Work function, mean nearest-neighbour distance and density of states near the Fermi level of films with (001) faces

We look at the work function, mean nearest-neighbour distance and density of states near the Fermi level of 9 films with (001) faces. The numbers are calculated, not measured. The method is LDA, and the program is SIESTA 5.4.2.

```json
[
  {"crystal": "CoAg(001)", "crystal structure": "–", "film": "8 Å, Co at the surface", "work function (eV)": 4.332, "mean nearest-neighbour distance (Å)": 2.5893, "DOS within 0.2 eV of the Fermi level (states/eV per atom)": 1.790},
  {"crystal": "Fe4Co(001)", "crystal structure": "I4/mmm", "film": "21.1 Å", "work function (eV)": 3.876, "mean nearest-neighbour distance (Å)": 2.3810, "DOS within 0.2 eV of the Fermi level (states/eV per atom)": 1.063},
  {"crystal": "TiSi2(001)", "crystal structure": "Fddd", "film": "8.6 Å", "work function (eV)": 3.696, "mean nearest-neighbour distance (Å)": 2.4876, "DOS within 0.2 eV of the Fermi level (states/eV per atom)": 0.726},
  {"crystal": "W2Mo(001)", "crystal structure": "Fmmm", "film": "20.0 Å", "work function (eV)": 4.752, "mean nearest-neighbour distance (Å)": 2.6786, "DOS within 0.2 eV of the Fermi level (states/eV per atom)": 0.619},
  {"crystal": "TaW2(001)", "crystal structure": "Fmmm", "film": "20.2 Å", "work function (eV)": 4.674, "mean nearest-neighbour distance (Å)": 2.7012, "DOS within 0.2 eV of the Fermi level (states/eV per atom)": 0.531},
  {"crystal": "BaNiS2(001)", "crystal structure": "P4/nmm", "film": "8.8 Å", "work function (eV)": 4.103, "mean nearest-neighbour distance (Å)": 2.4717, "DOS within 0.2 eV of the Fermi level (states/eV per atom)": 0.453},
  {"crystal": "Zr3CN2(001)", "crystal structure": "Immm", "film": "9.9 Å", "work function (eV)": 2.552, "mean nearest-neighbour distance (Å)": 2.2113, "DOS within 0.2 eV of the Fermi level (states/eV per atom)": 0.411},
  {"crystal": "Ag(001)", "crystal structure": "–", "film": "8 Å, Ag at the surface", "work function (eV)": 4.428, "mean nearest-neighbour distance (Å)": 2.8143, "DOS within 0.2 eV of the Fermi level (states/eV per atom)": 0.273},
  {"crystal": "Ta2Nb3B5(001)", "crystal structure": "–", "film": "8 Å, Ta at the surface", "work function (eV)": 3.724, "mean nearest-neighbour distance (Å)": 2.0610, "DOS within 0.2 eV of the Fermi level (states/eV per atom)": 0.252}
]
```

Compare the density of states near the Fermi level with the mean nearest-neighbour distance. No clear pattern connects the two in this table. The range of the density of states near the Fermi level runs from 0.252 states/eV per atom for Ta2Nb3B5(001) to 1.790 states/eV per atom for CoAg(001).